For 10 crystals of three elements, the formation energy and mean nearest-neighbour distance were calculated in SIESTA with PBE, and the table collects the results. The mean atomic mass was not a calculated result but followed from the formula.

| crystal | structure | formation energy (eV/atom) | mean nearest-neighbour distance (Å) | mean atomic mass (u) |
|---|---|---|---|---|
| CdHg5Te6 | Pm | -0.227 | 2.8918 | 156.75 |
| PtPb4O6 | R-3c | -0.922 | 2.2235 | 101.81 |
| Ti3Al2W3 | R32 | -0.147 | 2.5852 | 93.64 |
| Ga4Sb3As | P3m1 | -0.181 | 2.6299 | 89.89 |
| TaSbO5 | I4mm | -1.709 | 1.9167 | 54.67 |
| LaGaO3 | cubic perovskite | -2.652 | 2.1277 | 51.33 |
| Ge4SeS7 | R3m | -0.280 | 2.4668 | 49.49 |
| YScN2 | Pmmn | -1.989 | 2.3108 | 40.47 |
| Al4SbP3 | R3m | -0.470 | 2.4240 | 40.33 |
| TiV3O8 | P2/m | -2.572 | 1.9229 | 27.39 |

For mean nearest-neighbour distance, the extremes were CdHg5Te6 at 2.8918 Å and TaSbO5 at 1.9167 Å. A higher formation energy tended to go with a larger mean nearest-neighbour distance. A counterexample was Ti3Al2W3 compared with CdHg5Te6. Its formation energy of -0.147 eV/atom exceeded the -0.227 eV/atom of CdHg5Te6, but its mean nearest-neighbour distance of 2.5852 Å was smaller than the 2.8918 Å of CdHg5Te6. A further exception appeared when TaSbO5 was compared with LaGaO3. Despite the higher formation energy of TaSbO5 (-1.709 eV/atom, against -2.652 eV/atom for LaGaO3), the mean nearest-neighbour distance of TaSbO5 came out smaller: 1.9167 Å for TaSbO5 and 2.1277 Å for LaGaO3.